## Maximum gap near the Fermi level, outward shift of the neighbours and defect formation energy of point defects in crystals that contain oxygen

The following table holds calculated values. It gives the maximum gap near the Fermi level, outward shift of the neighbours and defect formation energy for 14 point defects in crystals that contain oxygen. The calculations used r2SCAN+D3(BJ)-ATM in the unnamed code.

| crystal | crystal structure | defect | max. gap near the Fermi level (eV) | mean outward shift of neighbours (Å) | defect formation energy (eV) |
|---|---|---|---|---|---|
| AgCNO | Cmcm | N-on-C antisite, cell of 32 atoms | 2.389 | -0.55 | 1.367 |
| Al2Ga2SnO8 | C2/m | O vacancy (site 3 of 4), cell of 38 atoms | 2.439 | -0.18 | 6.393 |
| Sc2GaInO6 | Cm | Ga-on-Sc antisite (site 2 of 2), cell of 30 atoms | 3.564 | -0.04 | 4.493 |
| ZrO2 | P2_1/c | O vacancy (4-fold site), cell of 23 atoms | 2.468 | 0.00 | 6.573 |
| GaCuO2 | R-3m | Cu vacancy, cell of 27 atoms | 1.768 | 0.03 | 1.251 |
| Na3ClO | Pm-3m | Cl vacancy, cell of 39 atoms | 1.994 | 0.04 | 5.138 |
| MgSiO3 | R3c | Si-on-Mg antisite, cell of 40 atoms | 3.555 | 0.05 | 6.655 |
| ZnSn3O4 | P-1 | Zn-on-Sn antisite (site 2 of 3), cell of 32 atoms | 1.289 | 0.07 | 0.490 |
| Mg2ZnO3 | P-3m1 | Zn vacancy, cell of 23 atoms | 4.248 | 0.08 | 6.129 |
| Ca2VO3 | C2/m | Ca vacancy, cell of 47 atoms | 1.498 | 0.14 | 3.404 |
| Sc2AlInO6 | R3 | In vacancy, cell of 39 atoms | 3.730 | 0.15 | 8.341 |
| GeSnO4 | Cmmm | Ge vacancy, cell of 23 atoms | 2.088 | 0.15 | 12.508 |
| Y2Si2O7 | C2/m | Y vacancy, cell of 32 atoms | 5.205 | 0.35 | 16.224 |
| Na6S5O | P31m | Na vacancy (11-fold site), cell of 35 atoms | 1.331 | 0.58 | 2.510 |

Where the defect formation energy is higher, the maximum gap near the Fermi level is usually larger too. The Ge vacancy in GeSnO4 and the Ga-on-Sc antisite in Sc2GaInO6 go against this tendency. The defect formation energy of the Ge vacancy in GeSnO4 is higher, at 12.508 eV against 4.493 eV. Yet its maximum gap near the Fermi level is smaller, at 2.088 eV against 3.564 eV.

These defects are uncharged. Their energies refer to atoms exchanged with the pure elements.